**Crystals of two elements: Fermi velocity and density of states near the Fermi level**

Below are Fermi velocity and density of states near the Fermi level of 9 crystals of two elements, calculated with LDA using Quantum ESPRESSO. Geometries come from an earlier relaxation with PBEsol. Only the mean atomic mass is not a calculated value. It follows from the formula.

```
crystal  structure  mean Fermi velocity (×10⁵ m/s)  mean atomic mass (u)  DOS within 0.2 eV of the Fermi level (states/eV per atom)
AuSn     NiAs type                          11.449                   158                                                        0.3
CoSi2       I4/mmm                           5.877                    38                                                        0.4
NbW2          Fmmm                           8.374                   154                                                        0.4
WAs2        I4/mmm                           5.517                   111                                                        0.6
PtMo          Pmma                           3.775                   146                                                        0.7
CrAs     NiAs type                           3.075                    63                                                        0.7
TiPt          Pmma                           3.374                   121                                                        1.0
CrC      rock salt                           2.880                    32                                                        1.1
CoPd          R-3m                           3.562                    83                                                        1.1
```

A higher density of states near the Fermi level usually goes with a lower Fermi velocity. An exception: CoPd has a higher density of states near the Fermi level than CrAs (1.1 states/eV per atom, 0.7 states/eV per atom), and still its Fermi velocity is higher (3.562 ×10⁵ m/s, 3.075 ×10⁵ m/s).